## Films with (010) faces: density of states near the Fermi level, mean nearest-neighbour distance and work function

The table lists the density of states near the Fermi level, mean nearest-neighbour distance and work function of 8 films with (010) faces. The values were calculated with LDA in Quantum ESPRESSO 7.5.

```
crystal         crystal structure                     film  DOS within 0.2 eV of the Fermi level (states/eV per atom)  mean nearest-neighbour distance (Å)  work function (eV)
TiAl2(010)                   Cmmm                    6.0 Å                                                      0.420                                2.689                 4.5
ZnAg3(010)                   C2/m                    8.5 Å                                                      0.318                                2.630                 4.6
Zr2Ti3Si5(010)                  –  10 Å, Zr at the surface                                                      0.683                                2.612                 3.5
TiSi(010)                       –  10 Å, Ti at the surface                                                      0.702                                2.601                 3.9
Ti3Mo2Si5(010)                  –  10 Å, Mo at the surface                                                      0.893                                2.601                 4.6
TiMo(010)                    Cmme                    9.1 Å                                                      1.428                                2.592                 4.8
TiVCo2Si2(010)             P2_1/m                    5.4 Å                                                      1.234                                2.278                 4.9
PdS2(010)                    Pbca                   11.2 Å                                                      0.281                                2.141                 5.1
```

Crystals with a larger mean nearest-neighbour distance mostly have a smaller work function. ZnAg3(010) and TiSi(010) are an exception. ZnAg3(010) has the larger mean nearest-neighbour distance (2.630 Å against 2.601 Å). Yet its work function is larger, at 4.6 eV against 3.9 eV. The comparison of TiAl2(010) with Zr2Ti3Si5(010) also runs against the tendency. The mean nearest-neighbour distance of TiAl2(010) is 2.689 Å, and that of Zr2Ti3Si5(010) is 2.612 Å. The work function of TiAl2(010), however, is larger, at 4.5 eV compared with 3.5 eV. ZnAg3(010) and Zr2Ti3Si5(010) have nearly the same mean nearest-neighbour distance, 2.630 Å and 2.612 Å. Their work function differs clearly, at 4.6 eV and 3.5 eV. The 4 crystals that contain silicon have a mean work function of 4.2 eV. The others have a mean of 4.8 eV.